Effective electron mass, formation energy and volume per atom of crystals that contain niobium: calculated values

The table lists the effective electron mass, formation energy and volume per atom of 12 crystals that contain niobium, as calculated at the PBEsol level with the unnamed plane-wave code. The mean atomic mass is not a result of the calculations but follows directly from the chemical formula.

```
crystal       structure  electron mass (mₑ)  mean atomic mass (u)  formation energy (eV/atom)  volume per atom (Å³)
ScNbPb2O6         Fm-3m                 0.3                 64.83                     -2.3370                 13.27
TaNbS5               P1                 0.6                 62.02                     -0.7594                 22.44
Ta3NbO10             Pm                 0.6                 56.84                     -2.8321                 13.81
RbK2Nb3O9          P3m1                 0.7                 39.09                     -2.5774                 13.03
NbAsS4              I-4                 0.8                 49.34                     -0.3430                 25.75
KNbWO6             Imma                 0.8                 45.76                     -2.4368                 15.42
Ba2SrCaNb2O9      P-3m1                 0.9                 48.81                     -2.9217                 15.10
NbAsO4             Pnna                 1.1                 38.64                     -2.0601                 13.28
YNbO4              C2/m                 1.2                 40.97                     -3.1515                 15.11
Nb2MoO8            Cmm2                 1.2                 37.25                     -2.4248                 13.89
LuNb4AgO12          P-1                 1.9                 47.03                     -2.5616                 17.26
YNbO4            P4/nbm                 3.5                 40.97                     -3.2369                 11.93
```

Of all entries, YNbO4 (P4/nbm) has the largest effective electron mass and ScNbPb2O6 the smallest, with 3.5 mₑ and 0.3 mₑ respectively. The mean atomic mass and the effective electron mass are found to change in opposite directions in most cases. A departure from this tendency is seen for LuNb4AgO12 and RbK2Nb3O9. Although the mean atomic mass of LuNb4AgO12 (47.03 u) is higher than that of RbK2Nb3O9 (39.09 u), its effective electron mass is larger, at 1.9 mₑ against 0.7 mₑ. For YNbO4 (P4/nbm) relative to NbAsO4, too, the tendency is not observed. With 40.97 u against 38.64 u, the mean atomic mass of YNbO4 (P4/nbm) is higher, whereas its effective electron mass of 3.5 mₑ is larger than the value of 1.1 mₑ found for NbAsO4.